## Work function and surface energy of films with (110) faces

The table lists work function and surface energy for 9 films with (110) faces. All values were calculated with PBEsol in the unnamed code.

```
crystal           crystal structure    film  work function (eV)  surface energy (J/m²)
BaB6(110)                     Pm-3m   9.0 Å                4.60                    2.8
Ta2CN(110)                   Cmc2_1   8.2 Å                3.08                    3.1
Fe(110)                         bcc   5.9 Å                5.05                    3.0
RuO2(110)                    rutile   9.5 Å                5.31                    1.4
TiSi(110)                      Pnma   6.3 Å                4.07                    2.1
Nb8Sn(110)                   I4/mmm  13.9 Å                4.65                    2.7
MnFe3(110)                   P4/mmm   7.8 Å                4.99                    3.1
Al5Co2NiIr2(110)               P2/m  10.6 Å                4.48                    2.8
TiAlCoRu(110)                 F-43m  10.4 Å                4.57                    2.7
```

Across these crystals, work function does not follow surface energy in any clear way.